Worked example: surface energy relative to the bulk and H2, electron affinity, minimum direct gap and ionisation energy of films that contain silicon

We begin with a table of 7 films that contain silicon, giving the surface energy relative to the bulk and H2, electron affinity, minimum direct gap and ionisation energy of each as calculated with r2SCAN in the program VASP 6.6.1.

```
crystal          crystal structure              film  surface energy against bulk and H2 (J/m²)  electron affinity (eV)  minimum direct gap (eV)  ionisation energy (eV)
Si3Sn(100)                    P2/m  22.8 Å, H-capped                                      0.244                   3.936                    0.530                     4.4
Si5Sn(010)                    Imm2  17.8 Å, H-capped                                      0.148                   3.652                    0.723                     4.4
Si5C(100)                    I-4m2   3.6 Å, H-capped                                     −0.194                   3.321                    1.175                     4.5
SiGe(10-10)                 P6_3mc   6.8 Å, H-capped                                      0.211                   3.459                    1.251                     4.7
Si2Ge3Sn(11-20)               P3m1   8.1 Å, H-capped                                      0.195                   3.257                    1.410                     4.7
Si5Ge(100)                    Imm2   5.8 Å, H-capped                                      0.171                   3.256                    1.696                     5.0
SiC(10-10)                wurtzite  16.0 Å, H-capped                                      0.016                   2.187                    3.368                     5.1
```

Splitting the table, the mean ionisation energy is 4.5 eV for the 3 crystals that contain tin and 4.8 eV for the remaining ones. Crystals with a higher ionisation energy tend, on the whole, to have a larger minimum direct gap as well.